I ran PET-OMat-S calculations in UPET 0.3.1 for 7 crystals of space group Fm-3m, and the table collects the resulting longitudinal speed of sound, Young's modulus and density.

```
crystal     longitudinal speed of sound (km/s)  Young's modulus (GPa)  density (g/cm³)
Ba2TaAlO6                                 6.19                  227.1              7.4
Ni6Cu2C                                   5.84                  193.5              8.6
Pd7W                                      4.83                  198.0             12.7
Li6VBr2Cl6                                4.06                   36.3              2.6
Na2NiF6                                   3.77                   33.1              3.2
Cs2NaYF6                                  3.55                   42.1              4.2
Rb2WCl6                                   2.30                   13.2              3.5
```

On the whole, the longitudinal speed of sound rises along with the Young's modulus: where the Young's modulus is higher, the longitudinal speed of sound is usually higher too. Pd7W and Ni6Cu2C are a case where the trend breaks. Although Pd7W has the higher Young's modulus, at 198.0 GPa versus 193.5 GPa, its longitudinal speed of sound is lower, at 4.83 km/s versus 5.84 km/s. At the top end of the Young's modulus column sits Ba2TaAlO6 with 227.1 GPa. At the bottom end sits Rb2WCl6 with 13.2 GPa.